For this exercise I calculated the density, minimum optical phonon frequency and band gap of 8 crystals that contain iodine with LDA, running CP2K, and collected the results in the table below.

\begin{tabular}{lrrr}
\hline
crystal & density (g/cm³) & min. optical phonon at Γ (cm⁻¹) & band gap (eV) \\
\hline
MnI2 (CdI2 type) & 5.497 & 70 & 0.9 \\
Cr2BiIBr2 (Pmm2) & 6.430 & 47 & 0.0 \\
Cr2AsIBr2 (Pmm2) & 5.434 & 35 & 0.0 \\
Zn2AsI (P3m1) & 5.295 & 35 & 0.2 \\
Zn2SbI (P3m1) & 5.321 & 33 & 0.0 \\
AgSbI4 (P3m1) & 6.249 & 21 & 0.0 \\
In2IBr (Amm2) & 5.756 & 14 & 0.7 \\
La2I3F3 (Amm2) & 5.351 & -51 & 2.4 \\
\hline
\end{tabular}

Among these crystals, knowing the band gap tells me little about the minimum optical phonon frequency. Negative numbers in the phonon table are how imaginary frequencies are written, and an imaginary frequency tells us that the structure is not stable in this form.